## Density, volume per atom, Fermi velocity and formation energy in a set of crystals of space group P-3m1

Below are density, volume per atom, Fermi velocity and formation energy for 16 crystals of space group P-3m1. They come from calculations with PBE, carried out in the unnamed plane-wave code.

```
crystal	density (g/cm³)	volume per atom (Å³)	mean Fermi velocity (×10⁵ m/s)	formation energy (eV/atom)
ZrMoN2	8.00	11.2	3.34	-0.809
AuPtSn2	11.76	22.2	7.28	-0.364
PtAs2	10.05	19.0	9.80	-0.188
PdPt2	17.75	15.5	3.35	-0.024
Ru2W	14.34	14.9	3.67	0.206
CoPtTe2	10.60	19.9	4.05	-0.100
CuPtSn2	10.21	20.2	8.80	-0.315
Mn2Pd	8.12	14.8	2.92	0.173
Co2Pd	9.85	12.6	3.71	0.078
AgPtSn2	9.99	22.5	8.44	-0.287
NiPtSn2	10.62	19.2	8.04	-0.427
HfTaN2	13.96	11.5	4.79	-1.055
NbMnP2	6.03	14.4	3.01	-0.753
WMo2	13.07	15.9	7.56	-0.006
CoNiAs2	7.86	14.1	4.37	-0.261
PdPtSn2	10.74	20.8	8.51	-0.542
```

On the whole, the volume per atom rises with the Fermi velocity: where the Fermi velocity is higher, the volume per atom is mostly larger too. For PtAs2 and AuPtSn2 the order is different: PtAs2 has the higher Fermi velocity (9.80 ×10⁵ m/s versus 7.28 ×10⁵ m/s), while its volume per atom (19.0 Å³) is smaller than that of AuPtSn2 (22.2 Å³). A further exception is HfTaN2 compared with PdPt2. Although HfTaN2 has a higher Fermi velocity (4.79 ×10⁵ m/s versus 3.35 ×10⁵ m/s), its volume per atom of 11.5 Å³ is smaller than the 15.5 Å³ found for PdPt2. Of all entries, PtAs2 shows the highest Fermi velocity (9.80 ×10⁵ m/s) and Mn2Pd the lowest (2.92 ×10⁵ m/s).